## Band gap and lattice parameter a of crystals of space group Fddd

The table below gives the band gap and lattice parameter a for 6 crystals of space group Fddd, all of them calculated with PBE+D3(BJ) in VASP 6.6.1.

| crystal | band gap (eV) | a (Å) |
|---|---|---|
| LiH2N | 3.6 | 6.6262 |
| Ag2TeO4 | 0.0 | 6.5082 |
| LiAuO | 0.5 | 7.5994 |
| Ag2SO4 | 1.2 | 5.5635 |
| Na2SO4 | 5.2 | 5.8557 |
| CuTeBr | 0.8 | 4.9925 |

At 7.5994 Å, the lattice parameter a of LiAuO is the largest in the table. The smallest lattice parameter a, 4.9925 Å, belongs to CuTeBr. I see no systematic connection between the band gap and the lattice parameter a in these data.